This entry collects calculated values of the Debye temperature, effective hole mass, maximum zone-centre phonon frequency without LO shift and elastic constant C12 for 11 crystals of space group P3m1. All calculations were carried out in GPAW at the PBEsol level.

```
crystal     elastic Debye temperature (K)  hole mass (mₑ)  max. phonon at Γ, no LO shift (cm⁻¹)  C12 (GPa)
Zn2TeSe                            242.65            0.21                                 213.3         42
MgZnCd2Te4                         174.58            0.24                                 265.7         31
Mg4TeSe3                           217.29            0.50                                 316.4         38
Mg3HgSe2S2                         222.89            0.38                                 361.4         46
AlGeP                              441.94            0.16                                 432.3         50
ZnBeS2                             465.85            0.54                                 565.7         58
Ga2CS                              446.83            0.32                                 638.2         71
AlBSbP                             464.28            0.28                                 659.3         49
YAlO3                              404.59            1.28                                 730.3        136
Zr2HfPb3O9                         354.89            0.85                                 779.9        106
ZnSiN2                             671.39            0.64                                1012.6        128
```

A tendency can be seen for the elastic constant C12 to be higher in those crystals whose maximum zone-centre phonon frequency without LO shift is higher. One departure from this pattern concerns AlBSbP and ZnBeS2. The maximum zone-centre phonon frequency without LO shift of AlBSbP is higher (659.3 cm⁻¹ against 565.7 cm⁻¹), while its elastic constant C12 is lower (49 GPa against 58 GPa).